Crystals that contain oxygen, calculated minimum direct gap, mean nearest-neighbour distance and density

Below are minimum direct gap, mean nearest-neighbour distance and density of 10 crystals that contain oxygen. All values were calculated in CP2K 2026.2 with PBE.

| crystal | structure | minimum direct gap (eV) | mean nearest-neighbour distance (Å) | density (g/cm³) |
|---|---|---|---|---|
| YScB2O6 | R-3 | 4.5 | 1.558 | 3.74 |
| WMoO6 | P2_1 | 1.4 | 1.786 | 5.51 |
| ZrGePbO6 | P2 | 2.1 | 1.858 | 3.79 |
| Ta3NbO10 | Amm2 | 2.7 | 1.868 | 5.41 |
| KLi6BiO6 | R-3m | 1.4 | 2.071 | 4.06 |
| LaNbPb2O6 | Amm2 | 2.9 | 2.092 | 6.53 |
| K2TaNbO6 | C2 | 3.7 | 2.107 | 4.60 |
| CsNaTa2O6 | P4/mmm | 2.2 | 2.165 | 7.72 |
| HfTiPb2O6 | Fm-3m | 2.5 | 2.171 | 9.15 |
| HfSO | half-Heusler | 1.4 | 2.474 | 8.07 |

In most cases a crystal with a larger mean nearest-neighbour distance also has a higher density. Compared with WMoO6, KLi6BiO6 has the larger mean nearest-neighbour distance (2.071 Å against 1.786 Å), yet its density of 4.06 g/cm³ is lower than the 5.51 g/cm³ of WMoO6.